Computed defect formation energy and density of states near the Fermi level for point defects in crystals that contain molybdenum

Calculations with PBE, carried out in Quantum ESPRESSO 7.5, provide the defect formation energy and density of states near the Fermi level of the 11 point defects in crystals that contain molybdenum listed below.

```
crystal	crystal structure	defect	defect formation energy (eV)	DOS within 0.4 eV of the Fermi level (states/eV per atom)
W2MoSi6	Fmmm	W vacancy, cell of 26 atoms	3.28	0.2
Al5CuWMo	P4/mmm	Al-on-W antisite, cell of 32 atoms	1.47	0.3
TiNb2Mo2N5	P3m1	Nb vacancy (site 2 of 2), cell of 39 atoms	1.63	0.4
TaWMo5P7	P3m1	Mo vacancy (site 3 of 5), cell of 41 atoms	2.24	0.4
MoN	P6_3mc	N interstitial, cell of 33 atoms	7.76	0.4
TaWMoN3	P3m1	N vacancy (next to 3 Ta and 3 W), cell of 23 atoms	1.87	0.4
WMoN2	Pmm2	N vacancy (next to 2 Mo and 4 W), cell of 31 atoms	-0.03	0.5
NbW2Mo2	I4mm	W vacancy (14-fold site), cell of 24 atoms	3.42	0.6
Ti4AlMo2Sn	R-3m	Al-on-Sn antisite, cell of 32 atoms	-0.27	0.6
TiNbMo2	C2/m	C interstitial, cell of 33 atoms	-0.26	0.9
Zr2Rh3Mo	R-3m	Rh vacancy, cell of 23 atoms	2.81	1.0
```

Of the crystals in the table, the N interstitial in MoN has the highest defect formation energy, at 7.76 eV, and the Al-on-Sn antisite in Ti4AlMo2Sn has the lowest, at −0.27 eV. Comparing defect formation energy with density of states near the Fermi level across the table does not reveal a consistent trend. For the 3 crystals in the table that contain titanium, the mean defect formation energy amounts to 0.37 eV. The remaining crystals average 2.85 eV. Defect energies are stated for neutral defects, with atoms exchanged with the pure elements.